Table: band gap and minimum optical phonon frequency of crystals that contain aluminium

Values of band gap and minimum optical phonon frequency were calculated for 6 crystals that contain aluminium using revPBE in GPAW and are tabulated here.

\begin{tabular}{lrrr}
\hline
crystal & structure & band gap (eV) & min. optical phonon at Γ (cm⁻¹) \\
\hline
VAl2 & P6/mmm & 0.000 & 22.3 \\
InAlSb2 & P-4m2 & 0.265 & 51.5 \\
Al3As2P & Imm2 & 1.559 & 97.3 \\
Al2AsP & P-4m2 & 1.357 & 122.7 \\
Al2Mo & I4/mmm & 0.000 & 236.7 \\
Al2Ru & I4/mmm & 0.000 & 240.7 \\
\hline
\end{tabular}

Knowing the band gap of a crystal here says little about its minimum optical phonon frequency.